Computed values for crystals of space group P6_3mc: effective electron mass and density

The table lists the effective electron mass and density of 19 crystals of space group P6_3mc, calculated with LDA in SIESTA.

| crystal | electron mass (mₑ) | density (g/cm³) |
|---|---|---|
| MgS | 0.246 | 2.1 |
| NaLi2Sb | 0.313 | 3.1 |
| MoTeSe | 0.501 | 7.6 |
| Na2LiSb | 0.103 | 3.0 |
| CdPbSeS | 0.267 | 6.6 |
| HfSi2C3 | 0.607 | 6.3 |
| BiTeF | 0.250 | 7.6 |
| Ga4TeSe3 | 0.070 | 5.3 |
| CdPbSe2 | 0.244 | 6.9 |
| SiC | 0.356 | 3.2 |
| CdZnS2 | 0.143 | 4.7 |
| ZrSiC2 | 0.199 | 4.6 |
| SnC | 0.105 | 6.8 |
| GaInS2 | 0.142 | 4.6 |
| ZnHgS2 | 0.073 | 6.2 |
| LiZnSb | 0.121 | 5.5 |
| MgHgS2 | 0.112 | 5.0 |
| CdS | 0.119 | 5.0 |
| CuTeCN | 0.909 | 4.0 |

No clear connection between the effective electron mass and the density can be read from this table. The 5 crystals that contain carbon have a mean effective electron mass of 0.435 mₑ. For the others, the mean is 0.193 mₑ. The effective electron mass of MgS (0.246 mₑ) is close to that of BiTeF (0.250 mₑ). Their density, however, differs clearly, at 2.1 g/cm³ against 7.6 g/cm³.